**Lattice parameter a, shear modulus, bulk modulus and minimum optical phonon frequency calculated for crystals of space group P2_1 that contain germanium**

For 7 crystals of space group P2_1 that contain germanium, the lattice parameter a, shear modulus, bulk modulus and minimum optical phonon frequency are given in the following table. The values were obtained from calculations with SevenNet-0 in SevenNet.

\begin{tabular}{lrrrr}
\hline
crystal & a (Å) & shear modulus (GPa) & bulk modulus (GPa) & min. optical phonon at Γ (cm⁻¹) \\
\hline
HfGeO4 & 6.015 & 18 & 101.24 & 13.37 \\
PdRuGe2 & 5.044 & 18 & 94.54 & 54.39 \\
Re2SiGe & 4.889 & 31 & 204.96 & 56.64 \\
NiRuGe2 & 4.831 & 14 & 132.93 & 72.71 \\
Ni2SiGe & 4.642 & 22 & 158.48 & 86.01 \\
FeNiSiGe & 4.572 & 41 & 149.60 & 97.24 \\
Fe2SiGe & 4.548 & 49 & 137.53 & 100.78 \\
\hline
\end{tabular}

When the table is sorted by minimum optical phonon frequency, the crystals stand in exactly the opposite order to the one found when it is sorted by lattice parameter a. If only the 4 crystals that contain silicon are considered, a mean lattice parameter a of 4.663 Å is obtained, compared with 5.297 Å for the remaining crystals. The smallest lattice parameter a in this set, 4.548 Å, belongs to Fe2SiGe, and the largest lattice parameter a, 6.015 Å, belongs to HfGeO4.